### Calculated density of states near the Fermi level, degree of spin polarisation near the Fermi level and net spin moment per atom of crystals of space group I4/mmm

For 8 crystals of space group I4/mmm, the density of states near the Fermi level, degree of spin polarisation near the Fermi level and net spin moment per atom were calculated with WC, using FLEUR, and are given below. All crystals were taken in structures that had already been relaxed with r2SCAN. Unlike the other columns, the mean atomic mass followed directly from the chemical formula.

```
crystal   mean atomic mass (u)  DOS within 0.2 eV of the Fermi level (states/eV per atom)  degree of spin polarisation (%)  net moment per atom (μB)
Fe2PdPt5                 149.2                                                       1.13                             40.3                      1.07
Fe2NiPt5                 143.2                                                       1.05                             50.3                      1.12
MnCo5Pt2                  92.5                                                       1.23                             41.5                      1.56
MnCo5Pd2                  70.3                                                       1.08                             59.3                      1.59
FeCo2Pd                   70.0                                                       1.01                             70.6                      1.62
LuMn2Si2                  68.2                                                       0.57                              4.9                      0.71
KFe2As2                   60.1                                                       0.78                             21.7                      0.46
MnCo5Ni2                  58.4                                                       1.19                             34.0                      1.53
```

The largest net spin moment per atom in the table, 1.62 μB, was found for FeCo2Pd. The smallest, 0.46 μB, was found for KFe2As2. In most cases, a higher degree of spin polarisation near the Fermi level went with a larger net spin moment per atom.

The tendency did not hold for Fe2PdPt5 and MnCo5Ni2. Fe2PdPt5 had a degree of spin polarisation near the Fermi level of 40.3 % and a net spin moment per atom of 1.07 μB, while MnCo5Ni2 had 34.0 % and 1.53 μB, so the higher degree of spin polarisation near the Fermi level came with the smaller net spin moment per atom. The 4 crystals that contain cobalt had a mean net spin moment per atom of 1.58 μB, the others one of 0.84 μB. The net spin moment per atom showed no steady trend down the group in the series MnCo5Ni2 1.53 μB, MnCo5Pd2 1.59 μB, MnCo5Pt2 1.56 μB.